Each row gives the calculated density of states near the Fermi level and defect formation energy of one of 8 hydrogen interstitials (r2SCAN, GPAW).

| crystal | crystal structure | defect | DOS within 0.4 eV of the Fermi level (states/eV per atom) | defect formation energy (eV) |
|---|---|---|---|---|
| HfTiC2 | R-3m | H interstitial, cell of 29 atoms | 0.14 | 0.662 |
| YB2 | P6/mmm | H interstitial, cell of 25 atoms | 0.26 | 0.052 |
| OsB2 | Pmmn | H interstitial, cell of 25 atoms | 0.21 | 1.856 |
| Ge3Sn | R3m | H interstitial, cell of 29 atoms | 0.13 | 1.256 |
| TaWMoSi6 | Cm | H interstitial, cell of 28 atoms | 0.18 | 0.811 |
| HfAl | P4/mmm | H interstitial, cell of 33 atoms | 0.61 | 0.024 |
| TiN | rock salt | H interstitial, cell of 33 atoms | 0.40 | 2.474 |
| Ge5C | P3m1 | H interstitial, cell of 25 atoms | 0.14 | -0.356 |

Sorting by defect formation energy gives no clear order in density of states near the Fermi level. The defect formation energy ranges from -0.356 eV for the H interstitial in Ge5C to 2.474 eV for the H interstitial in TiN. The energies given are those of neutral defects, taking atoms from or giving them to the pure elements.